For 11 crystals that contain indium I calculated the band gaps with PBE0@PBE, using GPAW, and the following table sets out the results. The geometries used here come from an earlier relaxation with PBEsol, which is a different method. Unlike the other values, the mean atomic mass follows from the chemical formula and not from the calculations.

```
crystal            mean atomic mass (u)  band gap (eV)
AlGaIn2N4 (I-4)                    47.8           2.65
GaInAsP (Pmm2)                     72.6           1.61
YAlGaInO6 (R3)                     39.6           5.22
InS (Pnnm)                         73.4           2.14
AlIn2As2P (Cm)                     72.9           2.10
AlGaIn2P4 (I-4)                    56.3           2.94
ZnIn2O4 (spinel)                   51.3           3.59
In3BN4 (P3m1)                      51.4           1.67
GaInBi2O6 (P-6m2)                  69.8           3.03
Al2InAsP2 (I-4m2)                  50.9           2.81
InTlS2 (P6_3/mmc)                  95.8           1.37
```

As a rough rule, the larger the band gap, the lower the mean atomic mass, with some exceptions. Not every pair fits. For GaInBi2O6 and AlGaIn2N4 the band gap is 3.03 eV and 2.65 eV, the mean atomic mass 69.8 u and 47.8 u, so GaInBi2O6 has the higher mean atomic mass in spite of its larger band gap. Here is another case that does not fit. Compared with GaInAsP, InS has the larger band gap, 2.14 eV against 1.61 eV, and still its mean atomic mass is higher: 73.4 u as opposed to 72.6 u. Among the 3 crystals that contain oxygen, the band gap averages 3.95 eV. Among the others it averages 2.16 eV. I find the largest band gap for YAlGaInO6, at 5.22 eV, and the smallest for InTlS2, at 1.37 eV.